Densities of states near the Fermi level of crystals that contain hafnium

Calculations with PBEsol in Elk 10.4.9 give the densities of states near the Fermi level of 18 crystals that contain hafnium, collected in the table below. The structures themselves come from an earlier relaxation with r2SCAN. Unlike the other columns, the mean atomic mass needs no calculation, since the formula alone fixes it.

| crystal | structure | mean atomic mass (u) | DOS within 0.2 eV of the Fermi level (states/eV per atom) |
|---|---|---|---|
| HfS | WC type | 105 | 0.074 |
| HfCu2P2 | P-3m1 | 74 | 0.132 |
| HfGe5Pb4 | I-4 | 137 | 0.155 |
| Hf3TaC4 | Pm-3m | 96 | 0.196 |
| HfTiN2 | P-6m2 | 64 | 0.281 |
| HfMoN2 | P-3m1 | 76 | 0.295 |
| ZrHf4N5 | I4/mmm | 88 | 0.309 |
| ZrHfN2 | P4/mmm | 74 | 0.313 |
| ZrHfAl4 | F-43m | 63 | 0.359 |
| HfTiAl4 | F-43m | 56 | 0.394 |
| Hf2NbVC4 | Pmmm | 69 | 0.398 |
| HfW2 | cubic Laves | 182 | 0.418 |
| Zr2HfTiN2 | Amm2 | 73 | 0.510 |
| HfVW2Si4 | Pmm2 | 89 | 0.548 |
| HfNbW2Mo4 | P4/mmm | 128 | 0.582 |
| HfMoN2 | P4/mmm | 76 | 0.640 |
| Hf3Si2 | P4/mbm | 118 | 0.691 |
| HfNbRu2Mo4 | P4/mmm | 107 | 1.089 |

Looking at density of states near the Fermi level alone, HfNbRu2Mo4 leads with 1.089 states/eV per atom, and HfS trails with 0.074 states/eV per atom. Knowing the density of states near the Fermi level of a crystal here says little about its mean atomic mass. On average, the density of states near the Fermi level comes to 0.690 states/eV per atom for the 3 crystals that contain niobium, and to 0.354 states/eV per atom for the rest.